## Crystals that contain tellurium: band gap and effective electron mass

Below are 6 crystals that contain tellurium. The band gap and effective electron mass in the table come from LDA calculations run in Elk 10.4.9. These runs start from structures that had already been relaxed with PBE+D3(BJ). The mean atomic mass is given by the composition, so it does not come out of the calculations.

| crystal | band gap (eV) | electron mass (mₑ) | mean atomic mass (u) |
|---|---|---|---|
| WMoTe2Se2 (P-6m2) | 0.557 | 0.700 | 115 |
| Mo2TeSe2S (R3m) | 0.322 | 0.691 | 85 |
| WMoTeS3 (P3m1) | 0.428 | 0.553 | 84 |
| MoTeSe (R3m) | 0.537 | 0.536 | 101 |
| WMoTe4 (P-6m2) | 0.621 | 0.415 | 132 |
| Al2TeSe (R3m) | 0.741 | 0.344 | 65 |

Al2TeSe sits at the low end with an effective electron mass of 0.344 mₑ, and WMoTe2Se2 at the high end with 0.700 mₑ. There is a tendency for the effective electron mass to be smaller where the band gap is larger. Compare WMoTe2Se2 with WMoTeS3: at 0.557 eV against 0.428 eV, the band gap of WMoTe2Se2 is larger, while its effective electron mass of 0.700 mₑ is larger than the 0.553 mₑ of WMoTeS3.

Keep in mind that LDA usually gives band gaps smaller than the measured values.